**Calculated minimum direct gaps for crystals that contain zinc**

The table below covers 17 crystals that contain zinc. Its columns give the minimum direct gaps. None of these values was measured. They come from WC calculations in GPAW 26.7.0. The crystal structures were relaxed beforehand with a different method, PBEsol. Mean atomic mass comes straight from the chemical formula, not from the calculations.

```
crystal      structure  minimum direct gap (eV)  mean atomic mass (u)
Zn3Cd3SeS5        P3m1                     1.11                  64.4
ZnHgSeS            R3m                     0.20                  94.3
ZnBe2Cd3Te6         P1                     1.33                  98.9
Mg3ZnO4           Pmmm                     3.46                  25.3
ZnPbSe2         P6_3mc                     1.30                 107.6
ZnCdHgS3          P3m1                     0.45                  79.1
ZnSe            P6_3mc                     1.22                  72.2
Mg2ZnCdTe4       P-42m                     1.46                  92.1
ZnS             P6_3mc                     2.08                  48.7
ZnTe            P6_3mc                     1.22                  96.5
ZnPdP4              Pc                     0.82                  49.3
ZnPbTeSe          P3m1                     0.94                 119.8
ZnCO3             R-3c                     4.57                  25.1
ZnO             P6_3mc                     0.63                  40.7
Zn2Cd2SeS3        P3m1                     1.05                  66.3
MgZn2CdO4         Amm2                     0.63                  41.4
Zn2Sn2SeS3        P3m1                     1.23                  67.9
```

- The largest minimum direct gap belongs to ZnCO3 (4.57 eV). The smallest minimum direct gap belongs to ZnHgSeS (0.20 eV).
- Knowing the minimum direct gap of a crystal in this table does not tell you much about its mean atomic mass.
- Among the crystals that contain oxygen, 4 in all, the mean minimum direct gap is 2.32 eV. Among the others it is 1.11 eV.